**A survey of crystals of space group Im-3: computed maximum atomic spin moment, formation energy and lattice parameter a**

Gathered in the table are 8 crystals of space group Im-3, together with their maximum atomic spin moment, formation energy and lattice parameter a as calculated with VASP using PBE+U. Only the mean atomic mass is independent of the calculations, being determined by the formula alone.

```
crystal      max. spin moment of an atom (μB)  mean atomic mass (u)  formation energy (eV/atom)  a (Å)
Mn3Cr4PbO12                              3.95                  38.6                      −2.096   7.52
CaNi3Sn4O12                              1.79                  44.1                      −1.902   7.79
SrCr4Cu3O12                              2.81                  33.9                      −1.876   7.42
LuMn4Cu3O12                              3.69                  38.9                      −1.834   7.39
Mn3Ni4SnO12                              3.92                  35.5                      −1.390   7.38
SrCo3Ir4O12                              2.52                  61.3                      −1.382   7.61
CaCo3Ir4O12                              2.51                  58.9                      −1.378   7.58
BaCo3Ir4O12                              2.53                  63.7                      −1.361   7.64
```

The maximum atomic spin moment spans the range from 1.79 μB for CaNi3Sn4O12 to 3.95 μB for Mn3Cr4PbO12. In most of these crystals a larger lattice parameter a is matched by a smaller maximum atomic spin moment, although this holds as a tendency rather than a rule. A counterexample is provided by Mn3Cr4PbO12, whose lattice parameter a is larger than that of LuMn4Cu3O12 (7.52 Å against 7.39 Å) while its maximum atomic spin moment is larger (3.95 μB against 3.69 μB).